**Calculated minimum optical phonon frequency, longitudinal speed of sound and shear modulus of crystals that contain zinc**

Using LAMMPS with bond-order, the minimum optical phonon frequency, longitudinal speed of sound and shear modulus were computed for 9 crystals that contain zinc. The table below summarises the results.

| crystal | structure | min. optical phonon at Γ (cm⁻¹) | longitudinal speed of sound (km/s) | shear modulus (GPa) |
|---|---|---|---|---|
| ZnCd4Te5 | R3m | 28 | 3.28 | 17.1 |
| ZnCd3Te4 | P-43m | 72 | 3.30 | 18.1 |
| ZnCd4Te5 | Imm2 | 41 | 3.30 | 17.8 |
| ZnCdTe2 | R3m | 62 | 3.47 | 18.9 |
| ZnCdTe2 | P3m1 | 62 | 3.48 | 19.1 |
| ZnCdTe2 | P-4m2 | 89 | 3.51 | 20.4 |
| Zn2CdTe3 | C222_1 | 62 | 3.58 | 20.5 |
| Zn4CdTe5 | R3m | 32 | 3.59 | 19.2 |
| ZnTe | wurtzite | 59 | 3.87 | 21.5 |

Crystals with a higher longitudinal speed of sound tended to have a higher shear modulus as well. One exception was Zn4CdTe5, whose longitudinal speed of sound of 3.59 km/s was higher than the 3.51 km/s of ZnCdTe2 (P-4m2), while its shear modulus, 19.2 GPa, was lower than that of ZnCdTe2 (P-4m2), 20.4 GPa. No crystal in the table exceeded ZnTe in longitudinal speed of sound (3.87 km/s), and none fell below ZnCd4Te5 (R3m) (3.28 km/s).